Calculated values of volume per atom, band gap and density for crystals of space group Cm

Listed below are the volume per atom, band gap and density of 9 crystals of space group Cm, each computed at the vdW-DF-C09 level with SIESTA.

```
crystal	volume per atom (Å³)	band gap (eV)	density (g/cm³)
Hg5Se2S3	27.6	0.000	7.574
SiSn4Pb3	35.9	0.000	6.505
Cd4HgTe5	33.9	0.467	6.310
Cd4HgSe5	28.0	0.303	6.188
ZrHf2TeSeS4	23.9	0.312	6.051
ZnCdTe2	30.8	0.951	5.828
Cd4HgS5	24.6	0.823	5.469
Mg4Zn2Te3S3	26.4	1.214	3.711
Al3InBP5	19.6	0.804	3.058
```

A tendency was seen for the band gap to be smaller in crystals with a higher density. An exception was ZnCdTe2, whose density of 5.828 g/cm³ exceeded the 3.058 g/cm³ of Al3InBP5, while its band gap of 0.951 eV was larger than the 0.804 eV of Al3InBP5. Replacing one element by the next one down its group increased the density at every step: Cd4HgS5 5.469 g/cm³, Cd4HgSe5 6.188 g/cm³, Cd4HgTe5 6.310 g/cm³. For the 3 crystals that contain selenium, the density averaged 6.604 g/cm³. The other crystals averaged 5.147 g/cm³. The highest density in the set belonged to Hg5Se2S3, at 7.574 g/cm³, while Al3InBP5 had the lowest density, at 3.058 g/cm³.